Distance to the site's neighbours and change in volume per atom for a set of point defects in crystals that contain germanium

The table below lists the distance to the site's neighbours and change in volume per atom of 7 point defects in crystals that contain germanium, calculated with PBEsol in GPAW 26.7.0.

\begin{tabular}{lrrrr}
\hline
crystal & crystal structure & defect & mean distance to neighbours (Å) & change in volume (\%) \\
\hline
Si3Ge3Sn2 & Cm & 25\% Ga & 2.447 & -2.70 \\
GeTe & R3m & 12.5\% Au, −1.6\% biaxial strain in the (0001) plane & 2.913 & -2.31 \\
Zr5Ge3 & P6\_3/mcm & Ta-doped, cell of 32 atoms & 3.192 & -0.84 \\
V3Ge & Pm-3n & 25\% As & 2.621 & -0.45 \\
Hf3Ge2 & P4/mbm & As-doped, cell of 30 atoms & 2.767 & -0.07 \\
Ge7C & Cm & 3.57\% Al & 2.490 & 0.04 \\
SiGe5Sn2 & I-4 & Al-doped, cell of 32 atoms & 2.470 & 0.53 \\
\hline
\end{tabular}

Sorting by the change in volume per atom does not put the distance to the site's neighbours in any recognisable order here. Al-doped SiGe5Sn2 has the largest change in volume per atom in the table, 0.53 %, and Si3Ge3Sn2 with 25% Ga the smallest, -2.70 %.